# Table of maximum atomic spin moment and gap between filled and empty levels for point defects in crystals that contain selenium

The maximum atomic spin moment and gap between filled and empty levels given below were computed for 8 point defects in crystals that contain selenium at the PBE+D3(BJ) level, with CP2K used for all runs. The crystal structures had been relaxed beforehand with PBEsol, a different method from the one used here.

| crystal | crystal structure | defect | max. spin moment of an atom (μB) | gap between filled and empty levels (eV) |
|---|---|---|---|---|
| Zn2SeS | P-4m2 | Zn-on-S antisite, cell of 32 atoms | 0.6 | 0.074 |
| Al2Se3 | Cc | As-doped, cell of 30 atoms | 0.8 | 0.193 |
| Si4SeN4O | Cm | N vacancy (site 2 of 2), cell of 29 atoms | 0.4 | 0.026 |
| Na3SbSe4 | I-43m | P-doped, cell of 32 atoms | 0.7 | 0.000 |
| SrLi4Se2I2 | P4/mmm | Te-doped, cell of 36 atoms | 0.7 | 0.214 |
| CdSeO3 | Pnma | 25% Sb | 0.4 | 0.326 |
| GeAsSe | – | As-on-Ge antisite (site 1 of 2), sheet, cell of 24 atoms | 0.2 | 0.100 |
| ZnSe2 | Pa-3 | Br-doped, cell of 24 atoms | 0.7 | 0.101 |

When gap between filled and empty levels is compared with maximum atomic spin moment, no clear pattern is found for these crystals. Of all entries, CdSeO3 with 25% Sb has the largest gap between filled and empty levels, at 0.326 eV, while P-doped Na3SbSe4 has the smallest gap between filled and empty levels, at 0.000 eV.